We report the densities of states near the Fermi level of 11 crystals of four elements. The values were obtained from PBE+D3(BJ) calculations in CP2K. The crystal structures had been relaxed beforehand with a different method, PBEsol. Unlike the other columns, the mean atomic mass was not calculated but taken from the formula.

| crystal | DOS within 0.2 eV of the Fermi level (states/eV per atom) | mean atomic mass (u) |
|---|---|---|
| In2B2Bi3P (Pmm2) | 0.39 | 114 |
| Cu2AgAuSn2 (I4mm) | 0.31 | 112 |
| Li4Ag2PbBi (R3m) | 0.20 | 82 |
| In2B2Sb3P (P3m1) | 0.19 | 81 |
| AlGa2Sb2As (I-4m2) | 0.37 | 81 |
| AlSbP2Br2 (P2/m) | 0.23 | 62 |
| GaSbPN (Pm) | 0.11 | 59 |
| Li2Cd2PN (R3m) | 0.05 | 47 |
| Si2GeSnC2 (P3m1) | 0.12 | 45 |
| AlB4AsP4 (Imm2) | 0.13 | 27 |
| AlBPN (Cm) | 0.13 | 21 |

In2B2Bi3P shows the highest density of states near the Fermi level, 0.39 states/eV per atom. At the other end, Li2Cd2PN has the lowest density of states near the Fermi level, 0.05 states/eV per atom. On the whole, the density of states near the Fermi level and the mean atomic mass rise together, with a higher density of states near the Fermi level mostly matching a higher mean atomic mass. A departure from this pattern appears for AlBPN and Li2Cd2PN. The density of states near the Fermi level is higher for AlBPN (0.13 states/eV per atom) than for Li2Cd2PN (0.05 states/eV per atom), yet the mean atomic mass is lower for AlBPN (21 u) than for Li2Cd2PN (47 u). A further exception is found for AlB4AsP4 relative to GaSbPN. Its density of states near the Fermi level of 0.13 states/eV per atom is higher than the value of 0.11 states/eV per atom for GaSbPN. Its mean atomic mass, however, is lower, at 27 u compared with 59 u. The mean density of states near the Fermi level is 0.10 states/eV per atom among the 3 crystals that contain nitrogen and 0.24 states/eV per atom among the others.

Not all crystals considered here are necessarily possible to make. Some exist only on paper, and calculations of this kind do not decide the question.